### Point defects in crystals that contain germanium: defect formation energy and outward shift of the neighbours

The 10 point defects in crystals that contain germanium in the table below are compared by their defect formation energy and outward shift of the neighbours, which were computed with MACE at the MACE-MPA-0 level.

```
crystal,crystal structure,defect,defect formation energy (eV),mean outward shift of neighbours (Å)
Si3GeO8,Cmmm,"Si vacancy (site 2 of 2), cell of 23 atoms",13.3,0.10
ZrHfGe2O8,I-4,"Ge vacancy (site 1 of 2), cell of 23 atoms",10.3,0.16
La2SiGe,Amm2,"La vacancy (15-fold site), cell of 31 atoms",2.5,0.00
SiGe3,C2/m,"Ge vacancy (site 3 of 6), cell of 31 atoms",1.8,-0.59
CaGa2GeTe,P6_3mc,"Ge-on-Ga antisite (next to 1 Ga and 3 Te), cell of 30 atoms",0.8,0.04
CoIrSiGe,P2_1,"Ge-on-Si antisite, cell of 32 atoms",0.8,0.03
MgGeN2,P3m1,"Mg-on-Ge antisite, cell of 36 atoms",0.6,0.15
LaAlGe,I4_1md,"Ge-on-Al antisite, cell of 30 atoms",0.1,0.06
TiSi2GeO8,Immm,"Ti-on-Si antisite, cell of 36 atoms",-0.8,0.12
HfGeSn2O8,Cmm2,"Hf-on-Sn antisite (site 2 of 2), cell of 24 atoms",-5.4,0.00
```

Comparing the defect formation energy with the outward shift of the neighbours, no clear relation between the two can be seen for these crystals. At 13.3 eV, the defect formation energy of the Si vacancy in Si3GeO8 is the highest in the table, whereas the Hf-on-Sn antisite in HfGeSn2O8 has the lowest defect formation energy, with -5.4 eV.

It is assumed that the defects are neutral, and the energies correspond to exchanging atoms with the pure elements.